# Films with (001) faces: calculated work function and density of states near the Fermi level

I ran PBE calculations in GPAW for 11 films with (001) faces, and the table gives the resulting work function and density of states near the Fermi level. The geometries came from an earlier relaxation with LDA.

| crystal | crystal structure | film | work function (eV) | DOS within 0.2 eV of the Fermi level (states/eV per atom) |
|---|---|---|---|---|
| Al2CoRu(001) | P2_1 | 4.7 Å | 4.331 | 1.1 |
| Nb2W3Mo2(001) | C2/m | 14.0 Å | 4.021 | 0.7 |
| CuS(001) | Cmcm | 21.1 Å | 3.042 | 0.2 |
| Co2NiSi6(001) | Immm | 11.2 Å | 4.928 | 0.4 |
| TiSi(001) | Pnma | 7.4 Å | 4.075 | 1.0 |
| MnSe(001) | – | 10 Å, Mn at the surface | 3.989 | 0.8 |
| In(001) | fcc | 9.2 Å | 4.022 | 0.4 |
| Ag2PdSn(001) | Pmmn | 10.3 Å | 4.444 | 0.3 |
| TiN(001) | rock salt | 18.8 Å | 2.800 | 0.4 |
| Ti4Si3C(001) | – | 10 Å, C at the surface | 3.160 | 0.7 |
| TiB(001) | Pnma | 9.0 Å | 3.675 | 0.7 |

Al2CoRu(001) had the highest density of states near the Fermi level in the table (1.1 states/eV per atom), and CuS(001) had the lowest density of states near the Fermi level (0.2 states/eV per atom). Plotting the density of states near the Fermi level against the work function for these crystals gave no clear pattern. With almost equal work function, 4.075 eV for TiSi(001) and 4.022 eV for In(001), the two still differed clearly in density of states near the Fermi level, 1.0 states/eV per atom against 0.4 states/eV per atom.